**Change in volume per atom and distance to the site's neighbours of point defects in crystals that contain antimony**

For 11 point defects in crystals that contain antimony, the change in volume per atom and distance to the site's neighbours were calculated with r2SCAN. The calculations were run in VASP, and the results are collected in the table.

```
crystal    crystal structure                      defect  change in volume (%)  mean distance to neighbours (Å)
AlGa4Sb5                Imm2                    12.5% Ge                   1.4                           2.7193
ZnSnSb2                I-42d                      25% Ag                   0.9                           2.6914
NaMgSb                P4/nmm  Sc-doped, cell of 24 atoms                   0.6                           3.2765
Sc6FeSb2               P-62m  Pb-doped, cell of 27 atoms                   0.5                           3.0620
CsRbSb2O6              Fm-3m  Tl-doped, cell of 40 atoms                   0.4                           2.8326
Al3Ga2Sb5                R3m  Si-doped, cell of 30 atoms                   0.4                           2.6560
Bi5Sb3                   R3m                       5% Sn                  -0.3                           2.9675
Ga3Sb2As               I-4m2  Si-doped, cell of 30 atoms                  -0.4                           2.4347
AgSbS                   Pnma   P-doped, cell of 24 atoms                  -0.5                           2.4339
BaCdSbF               P4/nmm                    12.5% Si                  -1.2                           2.7359
MnAuSb          half-Heusler                      25% Co                  -2.2                           2.7477
```

No clear relation between distance to the site's neighbours and change in volume per atom is seen in this table. The distance to the site's neighbours of AlGa4Sb5 with 12.5% Ge, 2.7193 Å, is close to that of MnAuSb with 25% Co, 2.7477 Å. The change in volume per atom, however, is 1.4 % for AlGa4Sb5 with 12.5% Ge and -2.2 % for MnAuSb with 25% Co. The largest change in volume per atom in the table is found for AlGa4Sb5 with 12.5% Ge (1.4 %), the smallest for MnAuSb with 25% Co (-2.2 %).